## Point defects in crystals that contain sulfur and their calculated density of states near the Fermi level and outward shift of the neighbours

The following table reports calculated density of states near the Fermi level and outward shift of the neighbours for 6 point defects in crystals that contain sulfur. The calculations were made with PBEsol, and GPAW was used throughout.

| crystal | crystal structure | defect | DOS within 0.4 eV of the Fermi level (states/eV per atom) | mean outward shift of neighbours (Å) |
|---|---|---|---|---|
| VS2 | – | S vacancy, sheet, cell of 35 atoms | 0.544 | 0.40 |
| WS3 | Imma | S vacancy (3-fold site), cell of 31 atoms | 0.513 | 0.07 |
| NbWS4 | – | S vacancy (next to 2 Nb and 1 W), sheet, cell of 35 atoms | 0.458 | 0.00 |
| CuS | P6_3/mmc | S vacancy (4-fold site), cell of 35 atoms | 0.427 | -0.51 |
| Cu3AgAs4S4 | Pm | As vacancy (site 2 of 4), cell of 23 atoms | 0.234 | -0.11 |
| LiBTeS | Pmm2 | B-on-Li antisite, cell of 32 atoms | 0.218 | -0.27 |

The outward shift of the neighbours generally increases with the density of states near the Fermi level. Where the density of states near the Fermi level is higher, the outward shift of the neighbours is for the most part larger too. The tendency does not hold for the S vacancy in CuS and the As vacancy in Cu3AgAs4S4. With a density of states near the Fermi level of 0.427 states/eV per atom, the S vacancy in CuS lies above the As vacancy in Cu3AgAs4S4 at 0.234 states/eV per atom, yet the outward shift of the neighbours of the S vacancy in CuS is smaller, with -0.51 Å against -0.11 Å. The density of states near the Fermi level ranges from 0.218 states/eV per atom for the B-on-Li antisite in LiBTeS to 0.544 states/eV per atom for the S vacancy in VS2.